Gap between filled and empty levels and maximum shift of a host atom across point defects in crystals that contain molybdenum

We calculate the gap between filled and empty levels and maximum shift of a host atom of 11 point defects in crystals that contain molybdenum with rev-vdW-DF2 in CP2K 2026.2 and collect the values in the table below.

```
crystal     crystal structure                                                     defect  gap between filled and empty levels (eV)  max. shift of a host atom (Å)
W2Mo2SeS7                  Pm  W-on-Mo antisite (next to 5 S and 1 Se), cell of 24 atoms                                       0.9                            0.0
W3MoS8                   Pmm2                  S vacancy (site 1 of 4), cell of 23 atoms                                       0.5                            0.1
WMoS4                   P-6m2                  S vacancy (next to 3 W), cell of 23 atoms                                       0.5                            0.1
WMoSe4                  P-6m2                Se vacancy (next to 3 Mo), cell of 23 atoms                                       0.2                            0.1
WMoTe2Se2                P3m1          Te-on-Se antisite (next to 3 W), cell of 24 atoms                                       0.7                            0.1
WMoSe3S                  P3m1                 Se vacancy (site 3 of 3), cell of 23 atoms                                       0.3                            0.1
WMo3Se5S3                P3m1                  S vacancy (site 1 of 3), cell of 35 atoms                                       0.1                            0.1
W3MoTe4Se4                 Pm                 Te vacancy (site 1 of 4), cell of 23 atoms                                       0.0                            0.1
Mo4Te6SeS                  Pm                 Te vacancy (site 4 of 6), cell of 23 atoms                                       0.2                            0.2
WMoTe4                   Pmma                          Te interstitial, cell of 25 atoms                                       0.0                            0.4
W3MoSe6S2                  Cm                          Mo interstitial, cell of 25 atoms                                       0.0                            1.0
```

A larger maximum shift of a host atom tends to go with a smaller gap between filled and empty levels. Compare the Te vacancy in Mo4Te6SeS with the Te vacancy in W3MoTe4Se4: the Te vacancy in Mo4Te6SeS has the larger maximum shift of a host atom (0.2 Å versus 0.1 Å) but the larger gap between filled and empty levels (0.2 eV versus 0.0 eV).